# Calculated band gaps for crystals that contain antimony

For 10 crystals that contain antimony we calculated band gaps with PBE+D3, using SIESTA, and collected the results in the table. The crystal structures had been relaxed with PBE before these calculations. Mean atomic masses are listed for reference. They follow from the formula alone.

```
crystal              mean atomic mass (u)  band gap (eV)
Ba6Na2BiSbO12 (R-3)                  63.3            1.8
In10SbAsP8 (Pm)                      79.6            0.0
Cs2AgSbCl6 (Fm-3m)                   70.8            1.4
Na2Ca6BiSbO12 (R-3)                  36.8            1.9
Na2Sr6BiSbO12 (R-3)                  49.7            1.9
Na2Pb6BiSbO12 (R-3)                  82.4            1.0
Sb2AsPO10 (C2)                       36.4            2.0
InBSbP (P3m1)                        69.6            0.3
Al5Sb2As3 (C2)                       60.3            1.4
In5Sb2As3 (C2)                      104.2            0.0
```

In most pairs, the crystal with the larger band gap has the lower mean atomic mass. An exception appears with Ba6Na2BiSbO12 (band gap 1.8 eV, mean atomic mass 63.3 u) and Al5Sb2As3 (band gap 1.4 eV, mean atomic mass 60.3 u): the crystal with the larger band gap, Ba6Na2BiSbO12, has the higher mean atomic mass. Averaged over the 3 crystals that contain indium, the band gap is 0.1 eV, against 1.6 eV for the rest.